## Maximum atomic spin moment and density of states near the Fermi level for point defects in crystals that contain manganese

The table lists 18 point defects in crystals that contain manganese with their maximum atomic spin moment and density of states near the Fermi level. All values were calculated with r2SCAN in VASP 6.6.1.

| crystal | crystal structure | defect | max. spin moment of an atom (μB) | DOS within 0.4 eV of the Fermi level (states/eV per atom) |
|---|---|---|---|---|
| MgMnMo2N4 | P-3m1 | 6.25% C | 4.237 | 0.172 |
| MnPd2 | Pnma | Pd vacancy (site 2 of 2), cell of 23 atoms | 4.211 | 0.356 |
| MnPd | CsCl type | Pt-doped, cell of 32 atoms | 4.176 | 0.466 |
| MnPtSb | half-Heusler | Pt-on-Sb antisite, cell of 24 atoms | 4.135 | 0.338 |
| MnNiSb | half-Heusler | Sb-on-Ni antisite, cell of 24 atoms | 4.013 | 0.259 |
| ScMnAsO | P4/nmm | Mn vacancy, cell of 31 atoms | 3.789 | 0.376 |
| MnRu2Sb | Heusler | Co-doped, cell of 32 atoms | 3.768 | 0.566 |
| MnFeNi | P3m1 | 11.1% Co | 3.501 | 0.660 |
| MnGa | P4/mmm | 25% Mo, +1.5% biaxial strain in the (001) plane | 3.461 | 0.438 |
| Mn2AlGaSn2 | P4mm | Sn-on-Ga antisite, cell of 24 atoms | 3.438 | 0.452 |
| Mn5Si3 | P6_3/mcm | Ga-doped, cell of 32 atoms | 3.387 | 0.425 |
| MnCo2Ge | Heusler | Re-doped, cell of 32 atoms | 3.339 | 0.344 |
| MnCo | CsCl type | Cu-doped, cell of 32 atoms | 3.229 | 0.728 |
| MnB2 | P6/mmm | H interstitial, cell of 25 atoms | 3.049 | 0.233 |
| MnAl | P4/mmm | Cd-doped, cell of 32 atoms | 3.027 | 0.556 |
| MnSi | P2_13 | 25% Zn | 2.799 | 0.452 |
| Mn3Al10 | P6_3/mmc | far pair of Ga dopants, cell of 26 atoms | 2.177 | 0.399 |
| Sr3MnN3 | P6_3/m | S-doped, cell of 28 atoms | 2.119 | 0.338 |

No clear link between the density of states near the Fermi level and the maximum atomic spin moment appears in these data. Re-doped MnCo2Ge and S-doped Sr3MnN3 have nearly the same density of states near the Fermi level, at 0.344 states/eV per atom and 0.338 states/eV per atom. Their values of the maximum atomic spin moment differ clearly, at 3.339 μB and 2.119 μB.

The mean maximum atomic spin moment is 2.881 μB for the 3 crystals that contain aluminium. It is 3.548 μB for the remaining crystals. MgMnMo2N4 with 6.25% C has the largest maximum atomic spin moment, with 4.237 μB. S-doped Sr3MnN3 has the smallest, with 2.119 μB.